Results for crystals that contain aluminium: Poisson's ratio, product of resistivity and mean free path and c-axis Drude plasma energy

This entry records the Poisson's ratio, product of resistivity and mean free path and c-axis Drude plasma energy of 9 crystals that contain aluminium. The values came from PBE calculations run in VASP 6.6.1.

| crystal | structure | Poisson's ratio | resistivity × mean free path (×10⁻¹⁶ Ω m²) | c-axis Drude plasma energy (eV) |
|---|---|---|---|---|
| TiAlN2 | P-4m2 | 0.309 | 12.1 | 2.6 |
| AlWN2 | P3m1 | 0.312 | 12.0 | 3.8 |
| Al2RhIr | P4/mmm | 0.304 | 17.7 | 4.5 |
| Al2AsP | R-3m | 0.277 | 14.3 | 5.1 |
| ScAl2Ru3 | P-3m1 | 0.311 | 10.5 | 3.8 |
| AlMoN2 | P3m1 | 0.340 | 10.6 | 3.5 |
| Be2AlNi3 | P-3m1 | 0.368 | 6.9 | 6.7 |
| AlCoCu | P3m1 | 0.320 | 11.0 | 5.6 |
| Al3NiCu | P3m1 | 0.223 | 14.6 | 4.9 |

The highest Poisson's ratio in the table was found for Be2AlNi3, at 0.368. The lowest Poisson's ratio was that of Al3NiCu, at 0.223. The table showed a tendency for the product of resistivity and mean free path to be smaller in crystals whose Poisson's ratio was higher. AlCoCu and ScAl2Ru3 were one exception. Although AlCoCu had the higher Poisson's ratio (0.320, against 0.311 for ScAl2Ru3), its product of resistivity and mean free path of 11.0 ×10⁻¹⁶ Ω m² was larger than the 10.5 ×10⁻¹⁶ Ω m² of ScAl2Ru3. Although the Poisson's ratio was almost equal for TiAlN2 and Al2RhIr (0.309, 0.304), the product of resistivity and mean free path was 12.1 ×10⁻¹⁶ Ω m² for TiAlN2 and 17.7 ×10⁻¹⁶ Ω m² for Al2RhIr.